The table below lists the minimum direct gap, ionisation energy and electron affinity of 8 films that contain carbon, all calculated with MS2 in VASP. Before these calculations, the structures had been relaxed with a different method, PBEsol.

```
crystal          crystal structure                     film  minimum direct gap (eV)  ionisation energy (eV)  electron affinity (eV)
Si3GeC2(010)                    Cc                   10.1 Å                     0.80                     5.0                   4.755
BC2N(110)                   P222_1                    7.7 Å                     0.90                     5.3                   4.371
TiSiC2(11-20)                  R3m                    9.5 Å                     1.12                     4.3                   3.336
SiC(10-10)                  P6_3mc          5.3 Å, H-capped                     3.55                     5.4                   1.841
K4TeC4S3N4(010)                  –  13 Å, Te at the surface                     4.06                     5.7                   1.694
K4SeC4S3N4(010)                  –  13 Å, Se at the surface                     4.48                     6.1                   1.575
KCSN(010)                        –   13 Å, S at the surface                     4.69                     6.1                   1.497
K4C4S3N4O(010)                   –   13 Å, O at the surface                     4.78                     5.8                   1.018
```

The largest electron affinity in the table belongs to Si3GeC2(010) (4.755 eV). The smallest belongs to K4C4S3N4O(010) (1.018 eV). Minimum direct gap and electron affinity put the crystals in exactly opposite orders in this set. If you take the 4 entries that contain potassium, their electron affinity averages 1.446 eV. For the others the average is 3.576 eV.